Gold-doped crystals that contain copper: calculated density of states near the Fermi level and substitution energy

Below we give the density of states near the Fermi level and substitution energy for 10 gold-doped crystals that contain copper, as calculated with PBEsol in GPAW.

```
crystal  crystal structure                                                              defect  DOS within 0.4 eV of the Fermi level (states/eV per atom)  substitution energy (eV)
Fe2CuO4             spinel                                          Au-doped, cell of 28 atoms                                                       0.79                      2.67
Mg3CuO4              Pm-3m                                          Au-doped, cell of 32 atoms                                                       0.14                      2.43
CoCuBC                Amm2                                          Au-doped, cell of 32 atoms                                                       0.45                      1.75
NiCuSi        half-Heusler                                          Au-doped, cell of 24 atoms                                                       0.48                      0.39
Cu                     hcp                                          Au-doped, cell of 36 atoms                                                       0.30                      0.03
Al3CoCu               P3m1                                          Au-doped, cell of 30 atoms                                                       0.31                     -0.27
Al5Cu                 Cmmm                                          Au-doped, cell of 36 atoms                                                       0.35                     -0.45
Al2Cu                P-3m1  Au-doped, +2% biaxial strain in the (0001) plane, cell of 27 atoms                                                       0.29                     -0.56
MgAl2Cu               Cmcm                                          Au-doped, cell of 32 atoms                                                       0.27                     -0.79
Zr2Cu               I4/mmm                                          Au-doped, cell of 27 atoms                                                       0.71                     -0.81
```

The table spans density of states near the Fermi level values between 0.14 states/eV per atom, for Au-doped Mg3CuO4, and 0.79 states/eV per atom, for Au-doped Fe2CuO4. In this set, the substitution energy does not follow the density of states near the Fermi level in any evident way. We treat the defects as neutral and take the pure elements as the source and sink of the exchanged atoms.